Here we collect 10 crystals of space group C2/m and list their minimum optical phonon frequency, Debye temperature and maximum zone-centre phonon frequency without LO shift. All values were calculated with GFN1-xTB, using tblite.

\begin{tabular}{lrrr}
\hline
crystal & min. optical phonon at Γ (cm⁻¹) & elastic Debye temperature (K) & max. phonon at Γ, no LO shift (cm⁻¹) \\
\hline
CdPb5Se6 & 30.2 & 202.35 & 176.08 \\
NbW6 & 86.3 & 376.65 & 255.34 \\
TiRu3O8 & -128.8 & 465.75 & 532.54 \\
IrRu3O8 & 137.6 & 434.81 & 557.49 \\
Ti3CN2 & 117.8 & 731.97 & 557.76 \\
Ti5C2N3 & 187.5 & 748.88 & 569.18 \\
HfV3C4 & 140.8 & 559.38 & 582.88 \\
Ti5MoC6 & 159.8 & 755.94 & 600.82 \\
Ru3PbO8 & -84.3 & 408.09 & 633.42 \\
Ga4SnO8 & 76.0 & 393.24 & 646.60 \\
\hline
\end{tabular}

A higher Debye temperature usually goes with a higher minimum optical phonon frequency in this table. This is a tendency, and it has exceptions. A counterexample is TiRu3O8, which has a higher Debye temperature than NbW6 (465.75 K against 376.65 K) and still a minimum optical phonon frequency that is lower (−128.8 cm⁻¹ against 86.3 cm⁻¹). If we sort the table by Debye temperature, Ti5MoC6 comes out on top with 755.94 K and CdPb5Se6 at the bottom with 202.35 K. If a negative number appears among the phonon frequencies below, it represents an imaginary frequency, and that signals that the structure is not stable in this form.